Calculated volume per atom and shear modulus for crystals of space group P-3m1 that contain sulfur

Calculated volume per atom and shear modulus of 13 crystals of space group P-3m1 that contain sulfur (PET-MAD-S 1.6+D3(BJ), UPET).

\begin{tabular}{lrr}
\hline
crystal & volume per atom (Å³) & shear modulus (GPa) \\
\hline
In2SeS & 27.81 & 16.2 \\
Hf2Se3S & 24.40 & 23.0 \\
HfSnSe2S2 & 24.07 & 25.4 \\
Hf3Se2S4 & 23.29 & 22.6 \\
ZrSn3S8 & 22.96 & 22.2 \\
Ga2SeS & 22.85 & 21.7 \\
TiSn2Se2S4 & 22.80 & 22.9 \\
PtSn3S8 & 21.71 & 26.1 \\
LiSbS2 & 20.05 & 28.2 \\
Pt3SnS8 & 19.65 & 32.3 \\
W2TeS3 & 19.64 & 32.4 \\
WSeS & 19.31 & 32.7 \\
MoSeS & 19.25 & 30.3 \\
\hline
\end{tabular}

- The highest shear modulus belongs to WSeS, at 32.7 GPa. The lowest shear modulus belongs to In2SeS, at 16.2 GPa.
- As the volume per atom rises, the shear modulus mostly falls.
- Hf2Se3S is an exception: its volume per atom is larger than that of Ga2SeS (24.40 Å³ against 22.85 Å³), yet its shear modulus is higher (23.0 GPa against 21.7 GPa).